# Films that contain scandium: calculated mean nearest-neighbour distance, work function and density of states near the Fermi level

The table below lists the mean nearest-neighbour distance, work function and density of states near the Fermi level of 10 films that contain scandium, all calculated with PBE in SIESTA 5.4.2.

| crystal | crystal structure | film | mean nearest-neighbour distance (Å) | work function (eV) | DOS within 0.2 eV of the Fermi level (states/eV per atom) |
|---|---|---|---|---|---|
| Mg3Sc(111) | Cu3Au type | 5.2 Å | 2.9880 | 3.0 | 1.4 |
| Sc2Al(11-20) | P6_3/mmc | 4.9 Å | 2.9405 | 2.8 | 1.8 |
| LuScBiSb(11-20) | – | 9 Å, Bi at the surface | 2.9374 | 3.8 | 0.3 |
| LaScAu2(110) | – | 10 Å, Sc at the surface | 2.9330 | 3.1 | 0.9 |
| LuScZnPt(110) | – | 9 Å, Lu at the surface | 2.7912 | 2.9 | 0.6 |
| Sc2ZnPt(110) | – | 9 Å, Sc at the surface | 2.7564 | 3.1 | 0.7 |
| Sc2Te2Se(11-20) | P-6m2 | 6.5 Å | 2.7280 | 4.1 | 0.4 |
| ScTaZnPt(110) | – | 9 Å, Ta at the surface | 2.6732 | 4.0 | 0.9 |
| Sc2Se2O(0001) | – | 7 Å, Se at the surface | 2.4251 | 4.8 | 0.7 |
| Sc2S2O(0001) | – | 7 Å, S at the surface | 2.3319 | 5.5 | 0.2 |

As a rule, though not in every case, the crystals with a larger work function are those with a smaller mean nearest-neighbour distance. A counterexample is LuScBiSb(11-20), whose work function (3.8 eV) is larger than that of LuScZnPt(110) (2.9 eV) but whose mean nearest-neighbour distance (2.9374 Å) is larger than the value for LuScZnPt(110) (2.7912 Å). The work function is largest for Sc2S2O(0001) (5.5 eV) and smallest for Sc2Al(11-20) (2.8 eV).